The table below lists the density and Poisson's ratio of 8 crystals with the zinc-blende structure, as calculated with PET-OMAD-S+D3(BJ) in UPET.

```
crystal  density (g/cm³)  Poisson's ratio
AlSb                 4.4           0.2724
LiBr                 3.1           0.3841
CdS                  5.0           0.3893
GaP                  4.3           0.2706
GaAs                 5.5           0.2700
CuBr                 5.7           0.4317
BN                   3.6           0.1478
BAs                  5.3           0.1874
```

The density and the Poisson's ratio did not appear to be related in any clear way for these crystals.